# Table of minimum direct gaps for crystals that contain fluorine

For 13 crystals that contain fluorine, the minimum direct gaps were computed with rev-vdW-DF2, using CP2K 2026.2. The results are given in the table. Structural relaxation was done beforehand with PBEsol. No calculation was needed for the mean atomic mass, since it follows from the formula.

\begin{tabular}{lrrr}
\hline
crystal & structure & minimum direct gap (eV) & mean atomic mass (u) \\
\hline
Ca2ZnF6 & Immm & 5.3 & 28.8 \\
LiAgF4 & P2\_1/c & 1.7 & 31.8 \\
BaMg2F6 & P-3m1 & 5.8 & 33.3 \\
BaCa2F6 & P-3m1 & 6.7 & 36.8 \\
K2NaBiF6 & P4/mmm & 3.4 & 42.4 \\
BaZn2F6 & P-3m1 & 4.3 & 42.5 \\
ZnCd2F6 & Immm & 3.2 & 44.9 \\
ZnSn2F6 & Immm & 3.2 & 46.3 \\
CaZnAsF & P4/nmm & 1.1 & 49.8 \\
SrZnAsF & P4/nmm & 0.7 & 61.7 \\
Ag5Cl4F & I4/mmm & 1.2 & 70.0 \\
BaZnAsF & P4/nmm & 0.2 & 74.2 \\
PbBrF & P4/nmm & 2.5 & 102.0 \\
\hline
\end{tabular}

Crystals with a higher mean atomic mass mostly have a smaller minimum direct gap, though this is a tendency and not a strict rule. Compare BaZn2F6 with LiAgF4. Although BaZn2F6 has the higher mean atomic mass (42.5 u versus 31.8 u), its minimum direct gap of 4.3 eV is larger than the 1.7 eV of LiAgF4. Likewise, PbBrF has a higher mean atomic mass than CaZnAsF (102.0 u and 49.8 u), but its minimum direct gap is larger than that of CaZnAsF: 2.5 eV for PbBrF compared with 1.1 eV for CaZnAsF. The minimum direct gap ranges from 0.2 eV for BaZnAsF to 6.7 eV for BaCa2F6.